The minimum direct gap, formation energy and volume per atom of 16 crystals that contain silicon were calculated with PBE+D3 by means of CP2K 2026.2. The values are reported in the table below.

```
crystal      structure  minimum direct gap (eV)  formation energy (eV/atom)  volume per atom (Å³)
SiC3              P3m1                    3.546                      0.3962                 8.084
Al2SiO5           C2/c                    5.656                     -2.8862                 8.585
Al2SiO5           Cmcm                    5.627                     -2.8620                 9.366
Si2GeSnO8         Pmmm                    1.895                     -1.9892                 9.523
SiC        zinc blende                    4.584                     -0.2655                10.360
ZnSiN2             R3m                    0.787                     -0.5854                10.648
Mg4SiSnO8        F-43m                    3.134                     -2.4569                10.790
Si3As2O9        P6_3/m                    4.920                     -2.0854                13.602
Si3Sb2O9        P6_3/m                    4.013                     -2.1504                13.910
Si3Bi2O9        P6_3/m                    3.230                     -2.1604                14.222
SiPbC2          P6_3mc                    1.377                      0.8572                14.413
SiSn3C4          P-43m                    1.893                      0.6563                14.740
La2Si3O9        P6_3/m                    4.748                     -3.0548                14.816
SiSnS4              P2                    1.457                     -0.4682                24.758
SiSnSe4             P2                    0.917                     -0.2546                28.947
SiSe2               C2                    1.452                     -0.2352                30.981
```

Crystals with a higher formation energy tend to have a smaller minimum direct gap. The tendency does not hold for SiC3 and ZnSiN2. Here SiC3 has the higher formation energy (0.3962 eV/atom, against -0.5854 eV/atom for ZnSiN2), but its minimum direct gap, 3.546 eV, is larger than the 0.787 eV found for ZnSiN2.

The highest formation energy in the table is found for SiPbC2 (0.8572 eV/atom), and the lowest formation energy for La2Si3O9 (-3.0548 eV/atom). When the 8 crystals that contain oxygen are taken separately, their formation energies average -2.4557 eV/atom. The other crystals average 0.0126 eV/atom.